## Calculated mean nearest-neighbour distance and energy above the bulk of single layers that contain chlorine

The table below lists the mean nearest-neighbour distance and energy above the bulk of 10 single layers that contain chlorine, calculated with SevenNet-0+D3(BJ) in SevenNet.

| crystal | mean nearest-neighbour distance (Å) | energy above the bulk (J/m²) |
|---|---|---|
| Al2PCl | 2.24 | 0.1 |
| Mg2Br3Cl | 2.61 | 0.2 |
| MgZnCl4 | 2.47 | 0.2 |
| CdCl2 | 2.66 | 0.2 |
| CuCl2 | 2.28 | 0.2 |
| ZrNCl | 2.35 | 0.3 |
| NbS2Cl2 | 2.33 | 0.3 |
| NbSbN2Cl2 | 2.32 | 0.3 |
| Cu2WP2Cl2 | 2.29 | 0.4 |
| CuSbPCl | 2.49 | 0.6 |

No clear connection between the mean nearest-neighbour distance and the energy above the bulk can be seen among these crystals. Among these crystals, CdCl2 has the largest mean nearest-neighbour distance, at 2.66 Å, and Al2PCl the smallest, at 2.24 Å.